# Calculated maximum zone-centre phonon frequency without LO shift, minimum optical phonon frequency and density of crystals that contain germanium

We look at the maximum zone-centre phonon frequency without LO shift, minimum optical phonon frequency and density of 18 crystals that contain germanium. The numbers are calculated, not measured. The method is PET-MAD-S 1.6, and the program is UPET.

\begin{tabular}{lrrrr}
\hline
crystal & structure & max. phonon at Γ, no LO shift (cm⁻¹) & min. optical phonon at Γ (cm⁻¹) & density (g/cm³) \\
\hline
ZrSi3Ge2C2 & Pmm2 & 831.8 & 53.1 & 4.45 \\
Si3GeSnC3 & Cm & 720.9 & 164.5 & 4.68 \\
Si10GeC & Cm & 669.8 & 115.2 & 2.72 \\
Si7Ge & Cm & 503.4 & 102.6 & 2.73 \\
Si2Ge & C2/m & 497.5 & 110.7 & 3.40 \\
Si3Ge & P2/m & 494.4 & 87.6 & 3.14 \\
Si5Ge3 & P3m1 & 484.6 & 68.2 & 3.53 \\
GeSn4C & Imm2 & 457.1 & 39.7 & 5.99 \\
Si2GeSn & Pm & 456.7 & 44.7 & 4.24 \\
SiGe2Sn & I-42d & 382.1 & 72.8 & 4.90 \\
Li2WGeTe6 & R3 & 333.8 & 19.4 & 6.48 \\
HfTi3Ge4 & Pmmm & 303.8 & -54.3 & 7.69 \\
Ge2Pb & P-6m2 & 249.9 & 21.4 & 6.69 \\
GeAs2Te2S2 & I-4m2 & 221.7 & -175.1 & 5.21 \\
Ge3TeSe2 & C2/c & 177.6 & -108.1 & 5.81 \\
Ge4Sn4Te7Se & Cm & 174.5 & 36.6 & 5.92 \\
Ga2GeTe4 & R-3m & 160.8 & -36.1 & 6.35 \\
Ge3Sn2Te5 & C2/m & 124.5 & -89.2 & 6.24 \\
\hline
\end{tabular}

A higher minimum optical phonon frequency usually means a higher maximum zone-centre phonon frequency without LO shift in this table. The link is a tendency, not an exact one. Compare Si2Ge with ZrSi3Ge2C2. The minimum optical phonon frequency of Si2Ge is higher, 110.7 cm⁻¹ against 53.1 cm⁻¹. But the maximum zone-centre phonon frequency without LO shift of Si2Ge is lower, 497.5 cm⁻¹ against 831.8 cm⁻¹. The minimum optical phonon frequency is highest for Si3GeSnC3 (164.5 cm⁻¹). It is lowest for GeAs2Te2S2 (−175.1 cm⁻¹). The 9 crystals that contain silicon have a mean minimum optical phonon frequency of 91.0 cm⁻¹. The others have a mean of −38.4 cm⁻¹. A phonon frequency below zero appears in this table. This sign denotes an imaginary frequency. So the structure is not stable in this form.